The rows hold 7 crystals that contain chlorine. Their band gaps are calculated values, obtained with HSE06 in VASP. All crystal structures had been relaxed with PBEsol before these calculations. Mean atomic masses follow from the formulas. They are not results of the calculations.

| crystal | structure | band gap (eV) | mean atomic mass (u) |
|---|---|---|---|
| LiCl | rock salt | 8.00 | 21.2 |
| KHClF | Ima2 | 6.69 | 23.6 |
| Li3ClO | Pm-3m | 6.46 | 14.5 |
| NaCu3Ag2Cl6 | P31m | 2.35 | 53.5 |
| Cs2CuBiCl6 | Fm-3m | 2.12 | 75.1 |
| Rb2CdPbCl6 | P4/mmm | 1.98 | 70.3 |
| Rb2Tl2BrCl5 | I4mm | 1.41 | 83.7 |

The band gap of LiCl is the largest here, at 8.00 eV. That of Rb2Tl2BrCl5 is the smallest, at 1.41 eV. Mean atomic mass and band gap run in opposite directions, as a rule. A higher mean atomic mass mostly comes with a smaller band gap. Compare LiCl with Li3ClO. The mean atomic mass is 21.2 u for LiCl and 14.5 u for Li3ClO. The band gap is 8.00 eV and 6.46 eV. So LiCl has the higher mean atomic mass and yet the larger band gap.